**Crystals that contain ruthenium: computed minimum direct gap and phonon-limited electron mobility at 300 K**

Below you will find minimum direct gap and phonon-limited electron mobility at 300 K of 9 crystals that contain ruthenium. The numbers come from r2SCAN calculations run in VASP. Mobilities combine HSE06 bands (VASP) with GGA electron–phonon couplings (Quantum ESPRESSO).

```
crystal,minimum direct gap (eV),electron mobility at 300 K (cm²/(V s))
TaRuSb (half-Heusler),2.157,372.52
NbRuAs (half-Heusler),1.919,544.22
TaRuP (half-Heusler),1.855,590.81
NbRuP (half-Heusler),1.845,676.45
NbRuSb (half-Heusler),1.763,419.03
NbRuBi (half-Heusler),1.720,331.33
ZrRuTe (half-Heusler),1.440,158.71
TiAl2Ru (F-43m),0.620,224.65
HfAl2Ru (F-43m),0.258,355.34
```

The minimum direct gap is largest for TaRuSb, at 2.157 eV, and smallest for HfAl2Ru, at 0.258 eV. In most cases a larger minimum direct gap goes along with a higher phonon-limited electron mobility at 300 K. The trend breaks for TaRuSb and NbRuP. With 2.157 eV against 1.845 eV, the minimum direct gap of TaRuSb is larger, while its phonon-limited electron mobility at 300 K of 372.52 cm²/(V s) is lower than the 676.45 cm²/(V s) of NbRuP. A further case is ZrRuTe. With 1.440 eV, it has the larger minimum direct gap compared with 0.258 eV for HfAl2Ru, yet its phonon-limited electron mobility at 300 K of 158.71 cm²/(V s) is lower than the 355.34 cm²/(V s) found for HfAl2Ru. Taking the 4 crystals that contain niobium as one group, their mean minimum direct gap is 1.812 eV, while the rest of the table averages 1.266 eV.